Films that contain oxygen: electron affinity, ionisation energy and band gap

Given below: electron affinity, ionisation energy and band gap of 12 films that contain oxygen. All values were calculated with HSE06, using VASP. All structures were first relaxed with r2SCAN.

```
crystal        crystal structure    film  electron affinity (eV)  ionisation energy (eV)  band gap (eV)
PbO2(010)                   Pbcn  11.9 Å                    7.26                     8.4           1.18
Ag2O(111)                  Pn-3m  11.1 Å                    4.30                     5.7           1.45
ZnCdO2(010)                   Cm   5.1 Å                    4.27                     6.7           2.41
TiO2(010)                   Pbca  13.8 Å                    4.95                     8.8           3.84
Ta2CoO6(001)            P4_2/mnm   9.0 Å                    3.88                     7.4           3.51
Sc2O3(0001)                 R-3c   4.8 Å                    1.26                     4.8           3.54
NaSbO3(11-20)                R-3  10.7 Å                    4.44                     8.3           3.82
MgO(11-20)              wurtzite  16.5 Å                    2.02                     6.7           4.72
K2O(110)            antifluorite  11.2 Å                    1.25                     3.2           1.99
ZrTiO4(001)                 C2/m   7.2 Å                    2.73                     7.2           4.48
ThSiO4(110)             I4_1/amd   5.0 Å                    2.53                     7.9           5.35
TaVO5(010)                P2_1/m   5.6 Å                    4.47                     8.0           3.50
```

The ionisation energy tends to be higher where the electron affinity is larger. This does not hold for Ag2O(111) and ThSiO4(110). The electron affinity of Ag2O(111), 4.30 eV, exceeds the 2.53 eV of ThSiO4(110), but the ionisation energy of Ag2O(111) is lower: 5.7 eV against 7.9 eV. The electron affinity is largest for PbO2(010) (7.26 eV) and smallest for K2O(110) (1.25 eV).